# Computed values: volume per atom and density of crystals of space group C2/m

The table below lists the volume per atom and density of 9 crystals of space group C2/m, all calculated with LDA in VASP 6.6.1.

<table>
<tr><th>crystal</th><th>volume per atom (Å³)</th><th>density (g/cm³)</th></tr>
<tr><td>CaMgSe2</td><td>26.579</td><td>3.5</td></tr>
<tr><td>Ge5Sn2Se7</td><td>22.524</td><td>6.1</td></tr>
<tr><td>Mg3Al4</td><td>18.189</td><td>2.4</td></tr>
<tr><td>Ni3Sn4</td><td>17.008</td><td>9.1</td></tr>
<tr><td>La2AlBiO6</td><td>13.268</td><td>7.6</td></tr>
<tr><td>Y6AlGaN8</td><td>12.653</td><td>6.1</td></tr>
<tr><td>Li3Hg2SbO6</td><td>11.286</td><td>7.8</td></tr>
<tr><td>Ti3SnO8</td><td>10.568</td><td>5.1</td></tr>
<tr><td>Li3Ni2SbO6</td><td>8.908</td><td>5.5</td></tr>
</table>

Looking down the column, CaMgSe2 has the largest volume per atom in the table (26.579 Å³), while Li3Ni2SbO6 has the smallest (8.908 Å³). It is worth checking whether density and volume per atom are related. For these crystals, no clear link can be seen. Density is the mean atomic mass divided by the volume per atom. With the mass in u and the volume in Å³, multiplying by 1.6605 gives the density in g/cm³. The 4 crystals that contain oxygen have a mean volume per atom of 11.008 Å³. For the others, the mean is 19.391 Å³.